For 11 films with (010) faces that contain oxygen, the ionisation energy and electron affinity were calculated with PBE using GPAW 26.7.0, and the results are collected in the table below. Before these calculations, all structures had been relaxed with PBEsol.

| crystal | crystal structure | film | ionisation energy (eV) | electron affinity (eV) |
|---|---|---|---|---|
| SiGeO4(010) | Cmmm | 6.1 Å | 7.808 | 5.3 |
| TiO2(010) | Pnma | 7.5 Å | 7.710 | 4.3 |
| ZrTiO4(010) | Pc | 14.9 Å | 7.195 | 4.3 |
| Hf3TiO8(010) | Immm | 10.1 Å | 7.169 | 4.9 |
| Si2N2O(010) | Cmc2_1 | 11.0 Å | 6.354 | 3.1 |
| CdBiBrO2(010) | P2_1/m | 8.4 Å | 6.278 | 3.4 |
| SiO2(010) | Cc | 13.1 Å | 6.167 | 4.4 |
| Li3AlGa2O6(010) | C2/m | 13.0 Å | 5.695 | 2.9 |
| TeO2(010) | P2_12_12_1 | 7.4 Å | 5.139 | 2.1 |
| ZrHfO4(010) | Pmmn | 5.4 Å | 4.615 | 2.1 |
| SrSnO2(010) | P2_1/m | 8.9 Å | 3.902 | 1.9 |

The electron affinity and the ionisation energy broadly move together: crystals with a larger electron affinity mostly show a higher ionisation energy. For Hf3TiO8(010) and TiO2(010) the pattern is reversed: Hf3TiO8(010) has the larger electron affinity (4.9 eV vs 4.3 eV) but the lower ionisation energy (7.169 eV vs 7.710 eV).

SiGeO4(010) tops the table for electron affinity with 5.3 eV, while SrSnO2(010) comes last with 1.9 eV. Averaged over the 3 crystals that contain titanium, the electron affinity is 4.5 eV. The remaining crystals average 3.1 eV.